Below are 12 crystals that contain magnesium with their maximum atomic spin moments. The values come from r2SCAN calculations run in VASP. Before these calculations, the structures had been relaxed with PBEsol. The mean atomic mass is taken from the formula of each crystal. It is not a result of the calculations.

```
crystal,structure,max. spin moment of an atom (μB),mean atomic mass (u)
MgCu6O7,C2/m,0.568,37
Mg2MnSe3,Immm,4.380,57
MgCo2O3,Cmc2_1,2.630,32
MgFePb2O4,Pmmm,3.185,70
MgMnTe2,P-4m2,4.399,84
MgCoO2,R-3m,2.657,29
Li2MgMn3O8,R-3m,2.867,24
MgVPBr,Pmm2,2.531,47
MgFeF4,Cmmm,3.731,26
MgNiO2,R-3m,1.618,29
MgFeO2,R-3m,3.633,28
MgCo4O8,R3m,2.843,30
```

No clear trend links the mean atomic masses to the maximum atomic spin moments in these data. The maximum atomic spin moment alone does not settle the mean atomic mass. Mg2MnSe3 and MgMnTe2 are close in maximum atomic spin moment (4.380 μB, 4.399 μB) yet differ clearly in mean atomic mass (57 u, 84 u). The maximum atomic spin moment is largest for MgMnTe2, at 4.399 μB, and smallest for MgCu6O7, at 0.568 μB. Of the crystals listed, 3 contain manganese. Their mean maximum atomic spin moment is 3.882 μB, while the remaining crystals average 2.600 μB.